# Crystals that contain magnesium: band gaps

Take 10 crystals that contain magnesium. Their band gaps were worked out with PBE in GPAW 26.7.0, and that is what the table shows. The starting point is a set of structures relaxed with rev-vdW-DF2, a different method from the one behind these results. The mean atomic mass column is different from the others, since it comes straight from the formula rather than from any calculation.

| crystal | mean atomic mass (u) | band gap (eV) |
|---|---|---|
| MgGe2SnTe5 (P3m1) | 102.92 | 0.0 |
| MgZnTe2 (Amm2) | 86.22 | 0.0 |
| MgPbS2 (P-6m2) | 73.91 | 0.0 |
| MgPbS2 (P3m1) | 73.91 | 1.2 |
| Mg4Te3Se (P4mm) | 69.87 | 1.8 |
| MgSn2O3 (P4/nmm) | 51.62 | 1.1 |
| MgSnO2 (P4/nmm) | 43.75 | 1.8 |
| MgSnO2 (Imma) | 43.75 | 1.7 |
| MgGeO2 (P4/nmm) | 32.23 | 1.5 |
| MgGeO2 (Cmc2_1) | 32.23 | 1.8 |

On the whole, the larger the band gap, the lower the mean atomic mass, as a rule rather than without fail. An exception is Mg4Te3Se: its band gap is larger than that of MgGeO2 (P4/nmm) (1.8 eV against 1.5 eV), yet its mean atomic mass is higher (69.87 u against 32.23 u). If you split the table, the 5 crystals that contain oxygen come to a mean band gap of 1.6 eV, and the rest to 0.6 eV.